PBEsol calculations in CP2K gave the formation energies listed here for 16 crystals of two elements. Unlike the other columns, the mean atomic mass is fixed by the formula.

```
crystal,mean atomic mass (u),formation energy (eV/atom)
TiO2 (Pnma),26.62,-3.0582
SnO2 (P3_121),50.24,-1.1730
Hf2S (P6_3/mmc),129.68,-1.1571
Ta3B2 (P4/mbm),112.89,-0.7384
MoB2 (P6/mmm),39.19,-0.3410
CaPb3 (Cu3Au type),165.42,-0.3282
VH2 (fluorite),17.65,-0.3100
MnNi3 (Cu3Au type),57.75,-0.1413
Rh5Mo (Cm),101.75,-0.1114
PdPt2 (P-3m1),165.53,-0.0209
AlSb (rock salt),74.37,0.0372
La3Co2 (R-3),106.92,0.0601
Re2W5 (C2/m),184.52,0.0744
LiHf2 (I4/mmm),121.31,0.1867
Mg2Nb (Fddd),47.17,0.4984
Ru2C3 (P6_3/mmc),47.63,0.5242
```

At the extremes of formation energy stand Ru2C3 with 0.5242 eV/atom and TiO2 with -3.0582 eV/atom. In this table, mean atomic mass and formation energy show no clear relation.